Runs with PET-MAD-S 1.6+D3(BJ) in UPET 0.3.1 give the formation energy and mean nearest-neighbour distance of 16 crystals that contain sulfur shown below. The atomic mass column needs no calculation. Each value derives from the formula.

```
crystal           mean atomic mass (u)  formation energy (eV/atom)  mean nearest-neighbour distance (Å)
Rb8Se3S (Pm-3m)                     79                       -1.29                                3.387
BaS (rock salt)                     85                       -2.55                                3.194
Sn3Se2S4 (P-3m1)                    71                       -0.54                                2.617
CaZrS3 (R32)                        45                       -2.09                                2.603
Sn2SeS3 (P3m1)                      69                       -0.55                                2.598
Sc2CdS4 (spinel)                    47                       -1.93                                2.527
MgCdSeS (P3m1)                      62                       -1.20                                2.519
Ga6Te4SeS (Cm)                      87                       -0.52                                2.483
Ga3InSe3S (P3m1)                    74                       -0.69                                2.471
ZnCd3SeS3 (Pm)                      72                       -0.87                                2.440
W3TeS5 (Cm)                         93                       -0.85                                2.437
Ga2SeS (P-3m1)                      63                       -0.76                                2.393
As2S3 (P2_1/c)                      49                       -0.24                                2.268
Cu2SiS3 (Cmc2_1)                    42                       -0.61                                2.165
P2S3 (P-1)                          32                       -0.25                                2.120
H6C13S4 (P-1)                       13                        0.09                                1.285
```

At the top in formation energy stands H6C13S4 with 0.09 eV/atom, at the bottom BaS with -2.55 eV/atom. Sorting by mean nearest-neighbour distance roughly reverses the order by formation energy: the larger the mean nearest-neighbour distance, the lower the formation energy, on the whole. Not every pair follows the rule. The mean nearest-neighbour distance of Sn3Se2S4 is larger than that of ZnCd3SeS3, 2.617 Å against 2.440 Å, yet its formation energy, -0.54 eV/atom, is higher than that of ZnCd3SeS3, -0.87 eV/atom. Another case: Sn2SeS3 shows a larger mean nearest-neighbour distance than W3TeS5 does (2.598 Å and 2.437 Å), and still its formation energy, at -0.55 eV/atom, is higher than the -0.85 eV/atom of W3TeS5.